## Point defects in crystals that contain strontium, calculated gap between filled and empty levels and maximum atomic spin moment

Listed are 11 point defects in crystals that contain strontium with their gap between filled and empty levels and maximum atomic spin moment, as calculated with r2SCAN in GPAW.

```
crystal   crystal structure                                      defect  gap between filled and empty levels (eV)  max. spin moment of an atom (μB)
SrHBr                P4/nmm                Br vacancy, cell of 23 atoms                                     0.603                             0.020
CsSrCl3                Cmcm  Cl vacancy (4-fold site), cell of 29 atoms                                     0.899                             0.029
Sr2SiCN4               C2/m                  Sb-doped, cell of 32 atoms                                     0.643                             0.119
Sr2SnS4                Ama2  Sr vacancy (8-fold site), cell of 27 atoms                                     0.000                             0.149
SrAu2O4              I4_1/a           Au interstitial, cell of 29 atoms                                     0.052                             0.160
SrCu2O2            I4_1/amd                                       25% N                                     0.000                             0.172
SrS2                 I4/mcm                   P-doped, cell of 24 atoms                                     0.077                             0.215
Sr3P2O8                R-3m                                     12.5% F                                     1.738                             0.278
SrTiO3     cubic perovskite                Ti vacancy, cell of 34 atoms                                     0.000                             0.287
SrF2               fluorite                  Se-doped, cell of 24 atoms                                     0.000                             0.354
SrClF                P4/nmm                  Se-doped, cell of 24 atoms                                     0.857                             0.358
```

The maximum atomic spin moment varies without clear regard to the gap between filled and empty levels.